Below are the maximum atomic spin moment, formation energy and mean nearest-neighbour distance of 16 crystals that contain iron. They were calculated with VASP 6.6.1, using PBE. The mean atomic mass was not a result of the calculations. It followed directly from the formula.

| crystal | structure | max. spin moment of an atom (μB) | mean atomic mass (u) | formation energy (eV/atom) | mean nearest-neighbour distance (Å) |
|---|---|---|---|---|---|
| Sc2FeRuO6 | R3 | 3.646 | 34.3 | -2.231 | 2.022 |
| LaFeO3 | P3m1 | 3.906 | 48.6 | -2.091 | 2.095 |
| CdFe2Sb2P6O24 | R-3 | 4.070 | 29.6 | -1.862 | 1.616 |
| SrFeReAsO6 | R3 | 3.500 | 50.1 | -1.580 | 1.966 |
| LiFePd2O4 | C2/m | 1.957 | 42.5 | -1.006 | 1.906 |
| Fe5Si3 | P6_3/mcm | 1.808 | 45.4 | -0.384 | 2.316 |
| FeCoB2 | P2_1/m | 1.097 | 34.1 | -0.368 | 1.959 |
| CsKFe4As4 | Cmmm | 0.922 | 69.5 | -0.275 | 2.584 |
| Fe3Co5B4 | Amm2 | 2.178 | 42.1 | -0.273 | 2.100 |
| Fe3NiPdPt | Pmm2 | 2.937 | 88.0 | -0.110 | 2.548 |
| MnFeNiPt | P4mm | 3.582 | 91.1 | -0.068 | 2.560 |
| Fe6CoPt | P4/mmm | 2.754 | 73.6 | -0.061 | 2.499 |
| Fe3Co2Pd5 | C2/m | 3.011 | 81.8 | -0.011 | 2.661 |
| FeCoNi | Pmm2 | 2.452 | 57.8 | 0.025 | 2.466 |
| MnFe4Co3 | Cmm2 | 2.589 | 56.9 | 0.025 | 2.448 |
| FeAg3 | Pmm2 | 2.978 | 94.9 | 0.291 | 2.787 |

A higher mean atomic mass generally went together with a larger mean nearest-neighbour distance. One exception was SrFeReAsO6: its mean atomic mass was higher than that of Fe3Co5B4 (50.1 u against 42.1 u), yet its mean nearest-neighbour distance was smaller (1.966 Å against 2.100 Å). Of all entries, the mean nearest-neighbour distance of FeAg3 was largest (2.787 Å), and that of CdFe2Sb2P6O24 was smallest (1.616 Å).